## Calculated lattice parameter c and density of states near the Fermi level of crystals of space group Cmmm that contain aluminium

For 8 crystals of space group Cmmm that contain aluminium, the following table gives the lattice parameter c and density of states near the Fermi level. All values were calculated with LAK, using VASP.

| crystal | c (Å) | DOS within 0.2 eV of the Fermi level (states/eV per atom) |
|---|---|---|
| VAl | 4.055 | 0.609 |
| Al4Sb3As | 3.488 | 0.428 |
| Ta3AlC4 | 3.137 | 0.252 |
| Al4Ni3Pt | 2.955 | 0.392 |
| NbAl3 | 2.876 | 0.458 |
| TaAl3 | 2.867 | 0.443 |
| Al4Ni3Ag | 2.838 | 0.316 |
| TiAl3 | 2.832 | 0.486 |

The largest lattice parameter c in the table belongs to VAl, at 4.055 Å, and the smallest to TiAl3, at 2.832 Å. The density of states near the Fermi level and the lattice parameter c of these crystals do not appear to be related in any clear way.